Degree of spin polarisation near the Fermi level, density of states near the Fermi level and net spin moment per atom across a set of crystals of space group P2/m

Using r2SCAN+rVV10 in VASP, degree of spin polarisation near the Fermi level, density of states near the Fermi level and net spin moment per atom were calculated for 7 crystals of space group P2/m, and the table gives the results. All structures come from an earlier relaxation with PBE+D3(BJ), a different method. The mean atomic mass is not a result of the calculations but follows directly from the formula.

```json
[
  {"crystal": "VSnTe4", "degree of spin polarisation (%)": 25.3, "mean atomic mass (u)": 113.34, "DOS within 0.2 eV of the Fermi level (states/eV per atom)": 0.624, "net moment per atom (μB)": 0.2},
  {"crystal": "VBiTe4", "degree of spin polarisation (%)": 18.6, "mean atomic mass (u)": 128.39, "DOS within 0.2 eV of the Fermi level (states/eV per atom)": 0.552, "net moment per atom (μB)": 0.2},
  {"crystal": "VSnSe4", "degree of spin polarisation (%)": 56.9, "mean atomic mass (u)": 80.92, "DOS within 0.2 eV of the Fermi level (states/eV per atom)": 0.546, "net moment per atom (μB)": 0.2},
  {"crystal": "TiPtTe4", "degree of spin polarisation (%)": 38.2, "mean atomic mass (u)": 125.56, "DOS within 0.2 eV of the Fermi level (states/eV per atom)": 0.453, "net moment per atom (μB)": 0.0},
  {"crystal": "VGaSe2S2", "degree of spin polarisation (%)": 34.5, "mean atomic mass (u)": 57.12, "DOS within 0.2 eV of the Fermi level (states/eV per atom)": 0.441, "net moment per atom (μB)": 0.1},
  {"crystal": "HfVSe4", "degree of spin polarisation (%)": 63.7, "mean atomic mass (u)": 90.89, "DOS within 0.2 eV of the Fermi level (states/eV per atom)": 0.352, "net moment per atom (μB)": 0.2},
  {"crystal": "HfVS4", "degree of spin polarisation (%)": 89.7, "mean atomic mass (u)": 59.61, "DOS within 0.2 eV of the Fermi level (states/eV per atom)": 0.341, "net moment per atom (μB)": 0.2}
]
```

As a rule, a higher degree of spin polarisation near the Fermi level goes with a lower density of states near the Fermi level in this table. VSnSe4 runs against this: its degree of spin polarisation near the Fermi level is higher than that of VGaSe2S2 (56.9 % against 34.5 %), yet its density of states near the Fermi level, 0.546 states/eV per atom, is higher than the 0.441 states/eV per atom of VGaSe2S2. At the top of the range, VSnTe4 reaches a density of states near the Fermi level of 0.624 states/eV per atom. At the bottom stands HfVS4 with 0.341 states/eV per atom.